This table covers 16 crystals that contain antimony. The columns give shear modulus and density, calculated with MACE-MPA-0 using MACE 0.3.16. The mean atomic mass comes directly from the formula, not from the calculations.

```
crystal           structure  shear modulus (GPa)  density (g/cm³)  mean atomic mass (u)
Li3SbO4              Pmn2_1                 31.2            3.554                  25.8
Al4SbAs3                 Cm                 31.8            3.801                  56.8
Al3SbAs2               Imm2                 30.4            3.871                  58.8
Al2SbAs                 R3m                 27.8            3.949                  62.7
NaSb                 P4/mmm                 16.2            4.536                  72.4
Al2Ga2InSb5             R3m                 23.1            4.908                  91.7
AlGa2In2SbAs4            Cm                 25.4            5.017                  81.8
Al3In3Bi2SbAs3           Cm                 13.2            5.428                  99.2
GaIn2Sb3               C222                 19.8            5.429                 110.8
InSb            zinc blende                 16.9            5.438                 118.3
BiSbS2O2               Cmmm                 30.3            6.005                  71.1
LaAl2SbO6            P4/mmm                107.6            6.236                  41.1
In2SbAs              P4/nmm                 16.8            6.792                 106.6
Mn2Rh2SbAs3              Pm                 47.7            8.362                  82.8
GaAu2Sn2Sb            P-4m2                  5.2            9.120                 137.1
Ni6Sn2BiSb             Pmm2                 46.0            9.362                  92.0
```

The highest shear modulus belongs to LaAl2SbO6. The lowest belongs to GaAu2Sn2Sb. Sorting by the mean atomic mass roughly sorts the crystals by the shear modulus in reverse. The tendency does not hold for Ni6Sn2BiSb and Al2SbAs. Ni6Sn2BiSb has a higher mean atomic mass (92.0 u vs. 62.7 u). Its shear modulus is nonetheless higher (46.0 GPa vs. 27.8 GPa). The mean shear modulus is 56.4 GPa among the 3 crystals that contain oxygen. It is 24.6 GPa among the others.